Calculations with r2SCAN, performed in VASP 6.6.1, provide the formation energy and density of states near the Fermi level of the 10 crystals of three elements shown below.

<table>
<tr><th>crystal</th><th>formation energy (eV/atom)</th><th>DOS within 0.2 eV of the Fermi level (states/eV per atom)</th></tr>
<tr><td>Ca4SnAs (I4mm)</td><td>−0.83</td><td>0.9</td></tr>
<tr><td>ZrNbCu2 (Amm2)</td><td>0.03</td><td>0.8</td></tr>
<tr><td>Ta3NbMo4 (P4/mmm)</td><td>−0.18</td><td>0.7</td></tr>
<tr><td>RuBiO3 (R3m)</td><td>−0.98</td><td>0.6</td></tr>
<tr><td>AlCu2Ir (R3m)</td><td>−0.27</td><td>0.4</td></tr>
<tr><td>VWB2 (Amm2)</td><td>−0.69</td><td>0.4</td></tr>
<tr><td>NiPdSn4 (P4/mmm)</td><td>−0.23</td><td>0.4</td></tr>
<tr><td>Cd3SnO (Pm-3m)</td><td>−0.20</td><td>0.3</td></tr>
<tr><td>ZrHf2N2 (R3m)</td><td>−1.67</td><td>0.3</td></tr>
<tr><td>TlAgO2 (R-3m)</td><td>−0.59</td><td>0.2</td></tr>
</table>

Values of the density of states near the Fermi level extend from 0.9 states/eV per atom in the case of Ca4SnAs to 0.2 states/eV per atom in the case of TlAgO2. Within this set, the density of states near the Fermi level does not follow the formation energy in any recognizable way.